The density of states near the Fermi level, lattice parameter a and density of crystals with the bcc structure

This table gives calculated density of states near the Fermi level, lattice parameter a and density for 6 crystals with the bcc structure. The method is PBE+D3, and the program is CP2K.

```
crystal  DOS within 0.2 eV of the Fermi level (states/eV per atom)  a (Å)  density (g/cm³)
Mg                                                           0.371   3.58              1.8
Ga                                                           0.407   3.35              6.2
In                                                           0.479   3.78              7.0
Sb                                                           0.616   3.79              7.5
Ca                                                           1.540   4.46              1.5
La                                                           2.654   4.19              6.3
```

In general, the lattice parameter a is larger where the density of states near the Fermi level is higher, though not in every case. Compare Ga with Mg: a higher density of states near the Fermi level for Ga (0.407 states/eV per atom against 0.371 states/eV per atom) comes with a smaller lattice parameter a (3.35 Å against 3.58 Å). Of all entries, Ca shows the largest lattice parameter a and Ga the smallest lattice parameter a.